For 13 crystals of space group R-3m, I computed the elastic constant C44, mean nearest-neighbour distance and elastic constant C12 with UPET at the PET-OMat-S level, and the results are collected in the following table.

| crystal | C44 (GPa) | mean nearest-neighbour distance (Å) | C12 (GPa) |
|---|---|---|---|
| Li6ScPb | 5 | 2.80 | 11.87 |
| Li6ZnAg | 7 | 2.77 | 17.79 |
| SnSb2Te2Se2 | 26 | 2.97 | 36.39 |
| Co3Pt2Si10 | 35 | 2.34 | 101.87 |
| Co3PtSnS2 | 48 | 2.29 | 52.21 |
| CdNiO2 | 58 | 2.20 | 114.47 |
| FeCoPt2 | 75 | 2.67 | 119.40 |
| ZrTaGe2 | 96 | 2.66 | 80.20 |
| Ta2Mo3 | 104 | 2.75 | 168.47 |
| Cr3Al4C6 | 116 | 2.00 | 169.82 |
| Y2Sc3N5 | 128 | 2.32 | 92.17 |
| Sc5Al2N7 | 141 | 2.19 | 113.59 |
| TaCrN2 | 151 | 2.11 | 216.36 |

At 151 GPa, the elastic constant C44 of TaCrN2 is the highest in the set. The lowest elastic constant C44 belongs to Li6ScPb, with 5 GPa. The table shows a general trend of higher elastic constants C44 in crystals with higher elastic constants C12. The tendency does not hold for FeCoPt2 and Y2Sc3N5. The elastic constant C12 is 119.40 GPa for FeCoPt2 and 92.17 GPa for Y2Sc3N5, so it is higher for FeCoPt2, whereas the elastic constant C44 of FeCoPt2 (75 GPa) is lower than that of Y2Sc3N5 (128 GPa).